### Density and mean nearest-neighbour distance across crystals of four elements

All values in the following table come from TPSS calculations in VASP and give the density and mean nearest-neighbour distance of 10 crystals of four elements.

\begin{tabular}{lrrr}
\hline
crystal & structure & density (g/cm³) & mean nearest-neighbour distance (Å) \\
\hline
AlIn5As4P2 & Cm & 4.92 & 2.5608 \\
TiRuBi2O6 & C2/m & 8.75 & 2.0471 \\
Ba2TiPbO6 & Amm2 & 7.02 & 2.1472 \\
AlGa2SbP2 & P3m1 & 4.15 & 2.4176 \\
TaNb2V3N6 & P-6 & 7.81 & 1.9895 \\
AlGaIn4As6 & Cm & 5.13 & 2.5770 \\
Si4GeSn2C & Cm & 4.26 & 2.2135 \\
Mg6SiGeSn & Imm2 & 2.91 & 2.7873 \\
Y4Hf3SnO14 & R-3m & 7.14 & 2.1227 \\
ScInCdC2 & P-4m2 & 5.61 & 2.3722 \\
\hline
\end{tabular}

As a rule of thumb for this table, a larger mean nearest-neighbour distance goes along with a lower density, though not in every case. One exception to this is AlGaIn4As6, which has a larger mean nearest-neighbour distance than AlGa2SbP2 (2.5770 Å against 2.4176 Å), yet its density of 5.13 g/cm³ is higher than the 4.15 g/cm³ of AlGa2SbP2.